Computed defect formation energy and density of states near the Fermi level of selected point defects in crystals that contain nitrogen

The defect formation energy and density of states near the Fermi level in this table were calculated for 12 point defects in crystals that contain nitrogen with r2SCAN. The calculations were run in VASP 6.6.1.

```
crystal     crystal structure                                                     defect  defect formation energy (eV)  DOS within 0.4 eV of the Fermi level (states/eV per atom)
TiMo7N8                  P3m1          Ti-on-Mo antisite (site 1 of 3), cell of 32 atoms                          −2.5                                                      0.431
HfTi4N5                  R-3m                 Ti vacancy (site 1 of 2), cell of 39 atoms                           3.4                                                      0.370
Zr2HfCN2                 P3m1                           H interstitial, cell of 25 atoms                           1.5                                                      0.279
TaMoN2               P6_3/mmc                                N vacancy, cell of 31 atoms                           3.3                                                      0.283
Zr2Hf3N5                 R-3m                               Zr vacancy, cell of 29 atoms                           2.1                                                      0.251
HfMoCN                   P3m1                               Hf vacancy, cell of 35 atoms                           2.6                                                      0.300
ZrTi4N5                  C2/m                 Ti vacancy (site 1 of 2), cell of 29 atoms                           2.7                                                      0.296
Hf2Ti4C3N3                 Cm  Ti-on-Hf antisite (next to 4 C and 2 N), cell of 24 atoms                           0.1                                                      0.302
Hf3CN2                 I4/mmm                          N-on-C antisite, cell of 30 atoms                          −1.4                                                      0.228
VWN2                     Imm2                                W vacancy, cell of 31 atoms                          −0.3                                                      0.279
ZrTiNO                    R3m                        Ti-on-Zr antisite, cell of 28 atoms                           0.0                                                      0.406
HfNbCN                    R3m                               Hf vacancy, cell of 27 atoms                           3.9                                                      0.238
```

No clear connection between the defect formation energy and the density of states near the Fermi level can be seen among these crystals. Averaged over the 5 crystals that contain titanium, the density of states near the Fermi level is 0.361 states/eV per atom, compared with 0.265 states/eV per atom for the rest. The density of states near the Fermi level ranges from 0.228 states/eV per atom for the N-on-C antisite in Hf3CN2 to 0.431 states/eV per atom for the Ti-on-Mo antisite in TiMo7N8. These are neutral defects, and the energies assume that atoms are exchanged with the pure elements.